## Calculated lattice parameter a and density of crystals with the fluorite structure

Here we consider 8 crystals with the fluorite structure and report their lattice parameter a and density, which were calculated at the SevenNet-l3i5 level with SevenNet. The mean atomic mass is not a result of the calculations but follows directly from the chemical formula.

```json
[
  {"crystal": "CaSi2", "mean atomic mass (u)": 32.08, "a (Å)": 6.672, "density (g/cm³)": 2.2},
  {"crystal": "SrH2", "mean atomic mass (u)": 29.88, "a (Å)": 5.805, "density (g/cm³)": 3.0},
  {"crystal": "TiCl2", "mean atomic mass (u)": 39.59, "a (Å)": 6.312, "density (g/cm³)": 3.1},
  {"crystal": "SiGe2", "mean atomic mass (u)": 57.78, "a (Å)": 6.180, "density (g/cm³)": 4.9},
  {"crystal": "HfS2", "mean atomic mass (u)": 80.87, "a (Å)": 6.232, "density (g/cm³)": 6.7},
  {"crystal": "SbO2", "mean atomic mass (u)": 51.25, "a (Å)": 5.290, "density (g/cm³)": 6.9},
  {"crystal": "LuH2", "mean atomic mass (u)": 59.00, "a (Å)": 5.023, "density (g/cm³)": 9.3},
  {"crystal": "HfH2", "mean atomic mass (u)": 60.17, "a (Å)": 4.730, "density (g/cm³)": 11.3}
]
```

At one end of the range stands CaSi2, with a lattice parameter a of 6.672 Å, and at the other HfH2, with 4.730 Å. The lattice parameter a and the density broadly move in opposite directions: where the lattice parameter a is larger, the density is usually lower. Not every pair follows this pattern. Although HfS2 has a larger lattice parameter a than SrH2, 6.232 Å versus 5.805 Å, its density of 6.7 g/cm³ is higher than that of SrH2, which is 3.0 g/cm³. If we separate the 3 crystals that contain hydrogen from the rest, their mean lattice parameter a is 5.186 Å, against 6.137 Å for the others.